Log entry, point defects in crystals that contain lead: maximum shift of a host atom, defect formation energy and outward shift of the neighbours

The table below lists the maximum shift of a host atom, defect formation energy and outward shift of the neighbours of 7 point defects in crystals that contain lead, all calculated with SevenNet-0+D3(BJ) in SevenNet 0.13.0.

```
crystal	crystal structure	defect	max. shift of a host atom (Å)	defect formation energy (eV)	mean outward shift of neighbours (Å)
BaHf2PbO6	Pmm2	Hf vacancy, cell of 29 atoms	1.00	14.6	0.13
Si2PbC3	P6_3mc	Pb vacancy, cell of 35 atoms	1.04	-2.9	-0.57
BaSn2PbO6	Amm2	Pb-on-Sn antisite, cell of 30 atoms	0.22	2.8	0.06
PbI2	P6_3mc	Pb vacancy (site 1 of 2), cell of 35 atoms	0.15	2.4	-0.10
PbTiO3	P4mm	O vacancy (next to 2 Ti), cell of 29 atoms	0.17	5.1	0.11
ZrTiPb2O6	Amm2	O vacancy (next to 2 Zr), cell of 29 atoms	0.14	5.2	-0.04
MgPbO2	P4mm	O vacancy, cell of 31 atoms	0.37	3.0	0.34
```

The maximum shift of a host atom ranges from 0.14 Å for the O vacancy in ZrTiPb2O6 up to 1.04 Å for the Pb vacancy in Si2PbC3. As far as this table goes, the maximum shift of a host atom and the defect formation energy are not related in any obvious way. Keep in mind that the defects are neutral and that their energies assume atoms are exchanged with the pure elements.